Computed values for crystals that contain boron: band gaps

For 6 crystals that contain boron, the band gaps given here were obtained from PW91 calculations carried out with ABINIT 10.8.3. Keep in mind where the structures come from. They were relaxed earlier with r2SCAN. Unlike the other columns, the mean atomic mass needs no calculation. The formula gives it. A known pattern: band gaps from PW91 are mostly smaller than measured.

\begin{tabular}{lrrr}
\hline
crystal & structure & band gap (eV) & mean atomic mass (u) \\
\hline
RbBS3 & P2\_1/c & 2.3 & 38.49 \\
Rb2B2SeS5 & P2\_1 & 2.1 & 43.18 \\
Rb4B4Se5S7 & P1 & 1.9 & 50.22 \\
Rb4B4Se9S3 & P1 & 1.7 & 59.60 \\
RbBSe3 & P2\_1/c & 1.6 & 66.64 \\
WB & Cmcm & 0.0 & 97.33 \\
\hline
\end{tabular}

Which crystal has the largest band gap? It is RbBS3, at 2.3 eV. The smallest belongs to WB, at 0.0 eV. In this table, ranking by mean atomic mass gives the reverse of the ranking by band gap. No crystal is out of place.